Below are calculated values of the maximum atomic spin moment and formation energy for 7 crystals that contain cobalt. The method is PBE+U, and the program is VASP. The mean atomic mass is not a result of the calculations. It follows from the formula.

| crystal | structure | mean atomic mass (u) | max. spin moment of an atom (μB) | formation energy (eV/atom) |
|---|---|---|---|---|
| Ba3CoSi2O8 | P-3m1 | 46.8 | 2.8 | -3.08 |
| Ba4CoMoO8 | Cmmm | 59.4 | 2.7 | -2.65 |
| Ba4CoRuO8 | Cmmm | 59.8 | 3.0 | -2.46 |
| Co5B3O9F | Cm | 27.2 | 2.8 | -2.01 |
| RbCoGeO4 | P2_1 | 40.1 | 3.0 | -1.82 |
| GdAl9Co2 | P6/mmm | 43.2 | 7.0 | -0.37 |
| Gd2Co15Ni2 | R-3m | 69.3 | 7.0 | -0.09 |

The table shows a link between the two properties. A larger maximum atomic spin moment mostly comes with a higher formation energy. Ba3CoSi2O8 does not fit the pattern when set beside Ba4CoMoO8. Its maximum atomic spin moment is larger (2.8 μB against 2.7 μB). Its formation energy is lower (-3.08 eV/atom against -2.65 eV/atom). At the top of the range in formation energy stands Gd2Co15Ni2, with -0.09 eV/atom. At the bottom stands Ba3CoSi2O8, with -3.08 eV/atom. The mean formation energy is -2.73 eV/atom for the 3 crystals that contain barium. It is -1.07 eV/atom for the remaining crystals.